**Results for films with (110) faces: maximum atomic spin moment and density of states near the Fermi level**

The table lists the maximum atomic spin moment and density of states near the Fermi level of 9 films with (110) faces, calculated with r2SCAN in VASP 6.6.1. The structures used here are those obtained by relaxation with PBEsol.

| crystal | crystal structure | film | max. spin moment of an atom (μB) | DOS within 0.2 eV of the Fermi level (states/eV per atom) |
|---|---|---|---|---|
| EuS(110) | rock salt | 6.1 Å | 6.59 | 1.6 |
| Ni(110) | fcc | 4.9 Å | 0.88 | 1.0 |
| FeB(110) | I4_1/amd | 6.2 Å | 2.19 | 0.5 |
| MnCo(110) | CsCl type | 6.0 Å | 3.72 | 0.9 |
| Fe(110) | bcc | 5.9 Å | 2.83 | 0.9 |
| Mn2AlW(110) | Heusler | 8.3 Å | 3.00 | 0.5 |
| Fe4Ni(110) | I4/m | 8.9 Å | 3.14 | 0.8 |
| CoNi(110) | P4/mmm | 10.3 Å | 2.08 | 0.8 |
| Al2CoRu(110) | P4/mmm | 4.1 Å | 1.49 | 0.6 |

At the two ends of the range in maximum atomic spin moment stand EuS(110), with 6.59 μB, and Ni(110), with 0.88 μB. The density of states near the Fermi level and the maximum atomic spin moment show no evident connection here.